Crystals of the Cu3Au type: lattice parameter a and Debye temperature

The following values are calculated, not measured: lattice parameter a and Debye temperature for 13 crystals of the Cu3Au type, obtained with PBEsol in SIESTA.

```
crystal	a (Å)	elastic Debye temperature (K)
FeNi3	3.489	548.8
Ni3Pt	3.601	423.0
Cu3Ge	3.671	341.4
MnPd3	3.852	343.6
GaPt3	3.896	309.5
PdPt3	3.901	268.0
AgMo3	3.952	397.9
LiIn3	4.489	167.1
MgIn3	4.580	139.3
LaIn3	4.712	225.6
NaPb3	4.869	122.6
La3Sn	4.982	206.2
La3Pb	5.029	180.3
```

There is a general tendency for the Debye temperature to be lower in crystals whose lattice parameter a is larger, with some departures. This does not hold for La3Sn and MgIn3. Although the lattice parameter a of La3Sn is larger (4.982 Å compared with 4.580 Å), its Debye temperature is higher (206.2 K compared with 139.3 K). NaPb3 shows the lowest Debye temperature (122.6 K), and FeNi3 the highest (548.8 K). Of the crystals listed, 3 contain indium. Their mean Debye temperature is 177.3 K, while the others have a mean of 314.1 K.